Density of states near the Fermi level and density of crystals of space group C2/m

Below you'll find 14 crystals of space group C2/m with their density of states near the Fermi level and density. These are calculated values. The method was r2SCAN, run in VASP.

```
crystal     DOS within 0.2 eV of the Fermi level (states/eV per atom)  density (g/cm³)
Ta2I                                                             0.81            12.60
Al3Cu3Ru4                                                        0.72             8.67
Ta2Cl                                                            0.65            12.21
V2CoSe4                                                          0.64             6.73
ZrTi2MoGe4                                                       0.52             6.68
Zr2W3Si4                                                         0.52             9.86
W2Mo3                                                            0.50            13.78
ZrNb4N5                                                          0.38             8.00
Zr2Hf3N5                                                         0.31            11.16
TiTa2NbC4                                                        0.31            10.44
Al4CoCu                                                          0.30             4.80
Hf3Nb2N5                                                         0.28            11.68
TiGa6W                                                           0.21             8.95
HfTiC2                                                           0.13             9.14
```

There is no clear link between density of states near the Fermi level and density among these crystals.